A table of transverse speeds of sound for crystals that contain arsenic

For 10 crystals that contain arsenic, we calculated the transverse speeds of sound using PET-OMAD-S as implemented in UPET 0.3.1, and the results are collected here. We list the mean atomic mass for reference. It follows from the formula.

```
crystal	structure	transverse speed of sound (km/s)	mean atomic mass (u)
Sc6As2S	C2/m	3.308	50.2
AlGa6As5N2	Cm	2.947	60.6
GaIn3As2P2	Pm	2.384	78.2
GaMoAs	I4mm	3.727	80.2
Sc2SbAs	P4/mmm	2.809	71.6
Al2AsP	Pmmm	3.291	40.0
CdSiAs2	Aem2	2.335	72.6
K4Ag2AsP	Amm2	1.896	59.8
AlGa2Sb2As	P3m1	2.388	80.8
Al3In2SbAs4	Cm	2.479	73.2
```

We find no clear connection between the mean atomic mass and the transverse speed of sound in this set. The mean atomic mass hardly separates GaMoAs (80.2 u) from AlGa2Sb2As (80.8 u), whereas the transverse speed of sound does (3.727 km/s versus 2.388 km/s).